Comparison of effective hole mass, mean nearest-neighbour distance and effective electron mass across crystals that contain gallium

All 19 crystals that contain gallium in the table were calculated in the unnamed code with r2SCAN, and the effective hole mass, mean nearest-neighbour distance and effective electron mass given are the resulting values.

```
crystal        structure  hole mass (mₑ)  mean nearest-neighbour distance (Å)  electron mass (mₑ)
Ga4GeSb2Te         I-42m           0.074                                 2.54                0.03
Al3Ga3Sb5As         P3m1           0.153                                 2.61                0.15
AlGa3Cd4As4S4        R3m           0.184                                 2.41                0.09
AlGaSbP            I-4m2           0.184                                 2.47                0.13
Ga2AsP            P2_1/m           0.186                                 2.36                0.21
Ga5BP6                Cm           0.256                                 2.20                0.31
GaAg2BTeSe3           P1           0.269                                 2.30                0.13
Ga3In2N5             R3m           0.288                                 1.99                0.09
Ga5InP6             P3m1           0.339                                 2.38                0.19
MgGa2Te4             I-4           0.344                                 2.66                0.43
Sc4GaN5           I4/mmm           0.365                                 2.18                0.26
Ga3InN4               Cm           0.390                                 1.97                0.14
Y2ScGa2InN6           Cm           0.624                                 2.16                0.21
GaAl3N4            P-43m           0.643                                 1.90                0.46
Sr4Al3GaSi4H4       P3m1           0.944                                 2.11                0.26
MgGa2O4             Imma           0.952                                 1.91                0.28
SrTiGa2O6         P4/mmm           0.958                                 2.03                1.08
LuAlGa2O6             R3           2.740                                 1.93                0.33
ScGa2InO6             P1           4.053                                 1.93                0.32
```

MgGa2Te4 has the largest mean nearest-neighbour distance in the table, at 2.66 Å, while GaAl3N4 has the smallest mean nearest-neighbour distance, at 1.90 Å. On the whole, crystals with a larger effective hole mass have a smaller mean nearest-neighbour distance, though the trend is not strict. One exception is MgGa2Te4 against Ga2AsP: MgGa2Te4 has the larger effective hole mass (0.344 mₑ against 0.186 mₑ), yet its mean nearest-neighbour distance is larger, at 2.66 Å compared with 2.36 Å.